### Crystals that contain aluminium: estimated Vickers hardness and elastic constant C12

Below are estimated Vickers hardness and elastic constant C12 of 15 crystals that contain aluminium. None of the values is measured. They were computed in UPET with PET-OMat-S.

```
crystal      structure  estimated Vickers hardness (GPa)  C12 (GPa)
Al2GaB2N5          R3m                             16.62        187
Al3PN2           I-4m2                             11.18         66
Al4GaIn7N12       P3m1                             10.60         89
Al3P2N           I-4m2                              9.07         47
Al3As2N          I-4m2                              8.28         42
Al2BAsP2         I-4m2                              7.92         36
Al2Ga3InP6       P-4m2                              6.79         27
Al8SbAs2P5         R3m                              6.10         45
Al3BSbP3          P3m1                              5.26         48
AlGa6Sb3As4        R3m                              4.87         31
AlGa4Sb2As3        R3m                              4.83         31
Al5Sb4P            R3m                              4.43         34
Al2InSb3          P3m1                              3.43         30
AlGaIn2Sb4         R3m                              3.21         28
AlIn2Sb3         I-4m2                              3.06         17
```

The elastic constant C12 spans from 17 GPa for AlIn2Sb3 to 187 GPa for Al2GaB2N5. Sorting by estimated Vickers hardness roughly sorts by elastic constant C12 too. The crystals with a higher estimated Vickers hardness mostly show a higher elastic constant C12. Compare Al2Ga3InP6 with Al5Sb4P. The estimated Vickers hardness of Al2Ga3InP6 is higher, at 6.79 GPa against 4.43 GPa. The elastic constant C12 of Al2Ga3InP6 is lower, at 27 GPa against 34 GPa. This breaks the trend. The 5 crystals that contain nitrogen have a mean elastic constant C12 of 86 GPa. The others average 33 GPa.